Films that contain arsenic and their mean nearest-neighbour distance, ionisation energy and band gap

The table below lists the mean nearest-neighbour distance, ionisation energy and band gap of 13 films that contain arsenic, all calculated with PBEsol in VASP.

```
crystal            crystal structure                    film  mean nearest-neighbour distance (Å)  ionisation energy (eV)  band gap (eV)
Al2BAs3(010)                    Imm2                  11.4 Å                               2.2240                   4.620          0.507
Al2In3As4N(010)                  R3m                   4.0 Å                               2.3425                   5.403          1.627
AlGaAsP(11-20)                     –  8 Å, As at the surface                               2.3541                   5.241          0.985
Ga2AsP(100)                   Pmn2_1                   7.9 Å                               2.3590                   5.151          1.006
In3As2N(11-20)                  P3m1                   8.1 Å                               2.3675                   5.053          0.558
AlGa4As4P(100)                 I-4m2                   4.0 Å                               2.3691                   5.347          1.499
Al6SbAs3P2(010)                   Cm                  18.1 Å                               2.4129                   5.129          0.609
AlGaInAs3(100)                  Imm2                   4.1 Å                               2.4390                   5.183          1.422
GaIn4As3P2(11-20)                R3m                   4.2 Å                               2.4838                   5.269          1.608
In4SbAsP2(010)                    Cm                  10.7 Å                               2.5798                   4.894          0.767
InAs(110)                zinc blende                   6.5 Å                               2.6314                   4.908          0.340
In2SbAs(11-20)                  P3m1                   4.4 Å                               2.6382                   5.146          1.503
In3Sb2As(11-20)                 P3m1                   6.8 Å                               2.7296                   4.720          0.215
```

No crystal in the table exceeds Al2In3As4N(010) in band gap, which reaches 1.627 eV there, and none falls below In3Sb2As(11-20), at 0.215 eV. The band gap and the ionisation energy tend to move together. A larger band gap usually comes with a higher ionisation energy, but not in every case. The tendency does not always hold. For In2SbAs(11-20) the band gap is 1.503 eV, for AlGaAsP(11-20) it is 0.985 eV. The ionisation energy of In2SbAs(11-20) is 5.146 eV, which is lower than the 5.241 eV of AlGaAsP(11-20).